# Minimum direct gaps in a set of crystals that contain lithium

This table reports calculated minimum direct gaps for 9 crystals that contain lithium. The calculations were made with revPBE in ABINIT. The structures used here had previously been relaxed with PBEsol. The mean atomic mass follows directly from the formula and does not depend on the calculations.

| crystal | mean atomic mass (u) | minimum direct gap (eV) |
|---|---|---|
| Li2SiO3 (Cmc2_1) | 15 | 5.8 |
| Li2NbVO6 (R-3) | 25 | 1.5 |
| LiSi2N3 (Cmc2_1) | 18 | 5.7 |
| Li2GePbS4 (I-4) | 53 | 1.9 |
| Li2GePbSe4 (I-4) | 76 | 1.3 |
| Li2VBiO6 (R3) | 37 | 1.3 |
| Li2GePbTe4 (I-4) | 101 | 0.7 |
| LiAlS2 (P3m1) | 25 | 1.6 |
| Li2NbBiO6 (R-3) | 41 | 1.7 |

Crystals with a larger minimum direct gap mostly have a lower mean atomic mass. The tendency does not hold for Li2GePbS4 and Li2NbVO6. The minimum direct gap is 1.9 eV for Li2GePbS4 and 1.5 eV for Li2NbVO6, so it is larger for Li2GePbS4, whereas the mean atomic mass of Li2GePbS4 (53 u) is higher than that of Li2NbVO6 (25 u). Of the crystals in the table, Li2SiO3 has the largest minimum direct gap (5.8 eV) and Li2GePbTe4 the smallest (0.7 eV).